Table of minimum direct gap, electron affinity and ionisation energy for films that contain silicon

The table below lists minimum direct gap, electron affinity and ionisation energy for 6 films that contain silicon. All values were calculated with PBEsol+D3(BJ) in GPAW. The geometries come from an earlier relaxation with PBE. That is not the method behind the values here.

```
crystal,crystal structure,film,minimum direct gap (eV),electron affinity (eV),ionisation energy (eV)
SiO2(0001),P3_221,11.0 Å,3.70,4.7,8.4
MgSiO3(001),C2/c,9.9 Å,2.95,3.4,6.2
SiGeO4(100),Cmmm,6.1 Å,2.94,5.2,8.1
SnSiO4(010),Cmmm,9.8 Å,1.25,5.9,7.1
ZnSiN2(11-20),R3m,9.2 Å,1.12,4.3,5.5
SiPbC2(11-20),R3m,6.8 Å,0.26,3.7,3.9
```

Crystals with a larger minimum direct gap mostly have a higher ionisation energy as well. It is a tendency, not a strict rule. MgSiO3(001) is one case that doesn't fit. Its minimum direct gap of 2.95 eV is larger than the 2.94 eV of SiGeO4(100). Its ionisation energy of 6.2 eV is lower than the 8.1 eV of SiGeO4(100). The minimum direct gap hardly differs between MgSiO3(001) and SiGeO4(100) (2.95 eV and 2.94 eV). The ionisation energy does: 6.2 eV for MgSiO3(001), 8.1 eV for SiGeO4(100). SiO2(0001) has the largest minimum direct gap in the table, at 3.70 eV. SiPbC2(11-20) has the smallest, at 0.26 eV.